Calculated shear modulus, volume per atom and Poisson's ratio of crystals that contain carbon

Below are calculated values of the shear modulus, volume per atom and Poisson's ratio for 9 crystals that contain carbon. The method is PET-MAD-S 1.6, and the program is UPET 0.3.1. Not every crystal here has been made. Calculations of this kind cannot tell whether it can be. Some are known only on paper.

\begin{tabular}{lrrrr}
\hline
crystal & structure & shear modulus (GPa) & volume per atom (Å³) & Poisson's ratio \\
\hline
Zr3Hf3CN5 & P31m & 163.4 & 11.930 & 0.22 \\
Ta2SiC & Pmm2 & 83.2 & 14.248 & 0.32 \\
GaInC3N6 & R3c & 33.4 & 12.524 & 0.32 \\
Ta4VCN4 & Cm & 223.7 & 10.527 & 0.19 \\
Zr4Hf2CN5 & C2/m & 142.2 & 12.136 & 0.22 \\
Ta2AlC & R-3m & 102.7 & 14.318 & 0.23 \\
Mg2C & antifluorite & 74.1 & 13.412 & 0.18 \\
Ti3CN2 & Cmmm & 168.0 & 9.772 & 0.23 \\
HfC & P6\_3/mmc & 107.3 & 14.919 & 0.24 \\
\hline
\end{tabular}

The volume per atom ranges from 9.772 Å³ for Ti3CN2 to 14.919 Å³ for HfC. In most cases, a higher shear modulus goes with a smaller volume per atom. Compare HfC with GaInC3N6. The shear modulus is higher for HfC (107.3 GPa) than for GaInC3N6 (33.4 GPa). Still, the volume per atom of HfC is larger, at 14.919 Å³ against 12.524 Å³. If only the 5 crystals that contain nitrogen are counted, the mean volume per atom is 11.378 Å³. The other crystals give a mean of 14.224 Å³.